Change in volume per atom and distance to the site's neighbours of point defects in crystals that contain nitrogen

The table lists the change in volume per atom and distance to the site's neighbours of 7 point defects in crystals that contain nitrogen, calculated with PBEsol in VASP.

| crystal | crystal structure | defect | change in volume (%) | mean distance to neighbours (Å) |
|---|---|---|---|---|
| Al2PN | P3m1 | S-doped, cell of 36 atoms | 4.3 | 2.44 |
| ScTiN2 | P3m1 | 5.56% S | 3.1 | 2.39 |
| AlIn3PN3 | P3m1 | Pb-doped, cell of 32 atoms | 1.5 | 2.29 |
| Sc3InN4 | C2/m | 16.7% Zr | 0.7 | 2.23 |
| Nb2N | P-31m | 16.7% Ta | −0.1 | 2.14 |
| TiMoN2 | P-6 | 11.1% Nb | 0.4 | 2.13 |
| InAlN2 | P3m1 | 25% Si | −0.2 | 1.91 |

A larger change in volume per atom is, as a rule, accompanied by a larger distance to the site's neighbours. Compare TiMoN2 with 11.1% Nb and Nb2N with 16.7% Ta: the change in volume per atom is 0.4 % for TiMoN2 with 11.1% Nb and −0.1 % for Nb2N with 16.7% Ta, while the distance to the site's neighbours is 2.13 Å and 2.14 Å. So the crystal with the larger change in volume per atom here has the smaller distance to the site's neighbours.